Here we compare 10 crystals of the NiAs type in terms of their volume per atom, lattice parameter c and Fermi velocity. The values were computed with optB88-vdW, using VASP 6.6.1.

```
crystal,volume per atom (Å³),c (Å),mean Fermi velocity (×10⁵ m/s)
NiS,13.5,5.2275,3.27
NiSe,15.6,5.2621,3.99
NiSb,17.8,5.1914,6.29
SiGe,18.7,5.9780,11.56
NiTe,18.8,5.3298,4.73
NiBi,19.9,5.2716,6.10
PtSn,20.9,5.5296,9.01
PdSb,21.2,5.7065,8.14
PtSb,21.7,5.5697,7.92
InAs,24.3,6.9192,7.35
```

The volume per atom is largest for InAs (24.3 Å³) and smallest for NiS (13.5 Å³). On the whole, the lattice parameter c is larger in crystals whose volume per atom is larger, although not in every case. The tendency breaks down for PtSn and SiGe: PtSn has the larger volume per atom of the two (20.9 Å³ against 18.7 Å³), yet its lattice parameter c (5.5296 Å) is smaller than that of SiGe (5.9780 Å). Along NiS 13.5 Å³, NiSe 15.6 Å³, NiTe 18.8 Å³, in which one element descends its group of the periodic table, the volume per atom goes up with every step.